The table lists the Fermi velocity, mean nearest-neighbour distance and formation energy of 10 crystals that contain phosphorus, all calculated with PBE+D3(BJ) in CP2K 2026.2.

```
crystal,mean Fermi velocity (×10⁵ m/s),mean nearest-neighbour distance (Å),formation energy (eV/atom)
CdGeP2 (R3m),3.512,2.37,0.05
Cu2PI (P3m1),4.398,2.31,0.11
SnP (P-3m1),4.951,2.43,-0.02
Hg2PBr (R-3m),6.412,2.80,-0.05
Ag2P (P6/mmm),7.710,2.71,0.41
SnP (WC type),10.605,2.81,0.12
BP (rock salt),10.836,2.13,0.53
SnP (I4mm),13.368,2.63,-0.06
SnP (rock salt),14.076,2.78,-0.07
BP (WC type),15.258,2.16,0.79
```

In these data, the formation energy does not follow the Fermi velocity in any clear way. BP (WC type) reaches the highest Fermi velocity in the table (15.258 ×10⁵ m/s), while CdGeP2 has the lowest (3.512 ×10⁵ m/s).